Calculations with r2SCAN in the unnamed plane-wave code provided the mean nearest-neighbour distance, density and formation energy of 14 crystals that contain titanium, which are summarized in the table below. Note on the table: the mean atomic mass follows from the formula and is not an output of the calculations.

| crystal | mean nearest-neighbour distance (Å) | density (g/cm³) | mean atomic mass (u) | formation energy (eV/atom) |
|---|---|---|---|---|
| Ti2Pb2O5 (P4/mmm) | 2.134 | 7.84 | 65.57 | -2.242 |
| TiRuW2O8 (Cm) | 1.933 | 7.83 | 53.72 | -2.118 |
| ZrTi2N3 (I4/mmm) | 2.097 | 6.04 | 38.16 | -1.890 |
| Zr3TiPt4Si4 (Pm) | 2.546 | 10.52 | 101.18 | -1.190 |
| TiSe2 (P2_1/c) | 2.515 | 5.42 | 68.60 | -1.106 |
| ZrTi2WC4 (I-4m2) | 2.190 | 8.02 | 52.36 | -0.768 |
| TiTa3Al2C2 (P3m1) | 2.328 | 9.82 | 83.59 | -0.694 |
| Ti2SiC (Pmc2_1) | 2.199 | 4.77 | 33.96 | -0.550 |
| Zr3TiAl3Ga (Pm) | 2.880 | 5.35 | 59.03 | -0.481 |
| Ti3Pd (Pm-3n) | 2.595 | 6.48 | 62.51 | -0.349 |
| TiCu4Ir (F-43m) | 2.497 | 11.00 | 82.38 | -0.191 |
| TiAl2Ag (I-4m2) | 2.761 | 5.37 | 52.43 | -0.156 |
| Ti3Ag (P6_3/mmc) | 2.827 | 6.13 | 62.87 | 0.131 |
| TiTa (CsCl type) | 2.826 | 10.93 | 114.41 | 0.139 |

The mean nearest-neighbour distance ranges from 1.933 Å for TiRuW2O8 to 2.880 Å for Zr3TiAl3Ga. The formation energy and the mean nearest-neighbour distance tend to rise together: a higher formation energy usually comes with a larger mean nearest-neighbour distance. An exception is found in Ti2SiC and Zr3TiPt4Si4. The formation energy is -0.550 eV/atom for Ti2SiC and -1.190 eV/atom for Zr3TiPt4Si4, so Ti2SiC has the higher formation energy, while its mean nearest-neighbour distance, 2.199 Å, is smaller than that of Zr3TiPt4Si4, 2.546 Å.

Calculations of this kind do not show whether all of these crystals can be made, and some of them exist only on paper.